Maximum instantaneous d-shell moment, Sommerfeld coefficient and quasiparticle mass enhancement of crystals with the Heusler structure, calculated values

I computed the maximum instantaneous d-shell moment, Sommerfeld coefficient and quasiparticle mass enhancement for 6 crystals with the Heusler structure with PBEsol+DMFT, using w2dynamics 1.1.5 on the bands of Quantum ESPRESSO 7.5, and collect the results in the following table. I took the crystal structures from earlier relaxations with r2SCAN. The DMFT results are for the paramagnetic state at 600 K.

```
crystal  max. instantaneous moment of a d shell (μB)  Sommerfeld coefficient γ (mJ/(K²·mol of atoms))  mass enhancement
AlGaNi2                                        0.941                                            1.036              1.17
NbCo2Ir                                        1.748                                           32.321              2.70
TaNbW2                                         1.700                                            1.625              1.02
TiCo2Ge                                        1.435                                            6.256              1.88
Al2CoNi                                        1.338                                            2.847              1.52
AlGaCo2                                        1.342                                            1.338              1.43
```

The Sommerfeld coefficient ranges from 1.036 mJ/(K²·mol of atoms) for AlGaNi2 up to 32.321 mJ/(K²·mol of atoms) for NbCo2Ir. In most cases, the crystal with the larger Sommerfeld coefficient also has the larger quasiparticle mass enhancement. I note an exception in TaNbW2 and AlGaNi2: TaNbW2 has the larger Sommerfeld coefficient (1.625 mJ/(K²·mol of atoms), against 1.036 mJ/(K²·mol of atoms) for AlGaNi2), while its quasiparticle mass enhancement of 1.02 is smaller than the 1.17 of AlGaNi2. Averaged over the 3 crystals that contain aluminium, the Sommerfeld coefficient is 1.740 mJ/(K²·mol of atoms). The remaining crystals average 13.401 mJ/(K²·mol of atoms).